**Films with (110) faces and their calculated electron affinity, minimum direct gap and ionisation energy**

Using SIESTA with optB88-vdW, the electron affinity, minimum direct gap and ionisation energy were calculated for 6 films with (110) faces, and the results are collected below. All calculations start from geometries previously relaxed with r2SCAN.

<table>
<tr><th>crystal</th><th>crystal structure</th><th>film</th><th>electron affinity (eV)</th><th>minimum direct gap (eV)</th><th>ionisation energy (eV)</th></tr>
<tr><td>Rb2SiF6(110)</td><td>Fm-3m</td><td>9.1 Å</td><td>1.258</td><td>6.87</td><td>8.128</td></tr>
<tr><td>SiGe(110)</td><td>zinc blende</td><td>11.8 Å, H-capped</td><td>3.481</td><td>1.12</td><td>4.605</td></tr>
<tr><td>Ba2MgSO6(110)</td><td>Fm-3m</td><td>8.2 Å</td><td>3.629</td><td>1.14</td><td>4.765</td></tr>
<tr><td>InSb(110)</td><td>zinc blende</td><td>9.2 Å</td><td>3.839</td><td>0.77</td><td>4.580</td></tr>
<tr><td>Al4CO4(110)</td><td>Cmc2_1</td><td>9.6 Å</td><td>4.153</td><td>0.21</td><td>4.320</td></tr>
<tr><td>ZnSnSb2(110)</td><td>I-42d</td><td>4.4 Å</td><td>4.290</td><td>0.82</td><td>4.846</td></tr>
</table>

In general, the ionisation energy is higher where the minimum direct gap is larger, although the trend is not strict. The tendency does not hold for SiGe(110) compared with ZnSnSb2(110). Although the minimum direct gap of SiGe(110) is larger, 1.12 eV as opposed to 0.82 eV, its ionisation energy of 4.605 eV is lower than the 4.846 eV of ZnSnSb2(110). The largest minimum direct gap in the table belongs to Rb2SiF6(110) (6.87 eV). The smallest belongs to Al4CO4(110) (0.21 eV).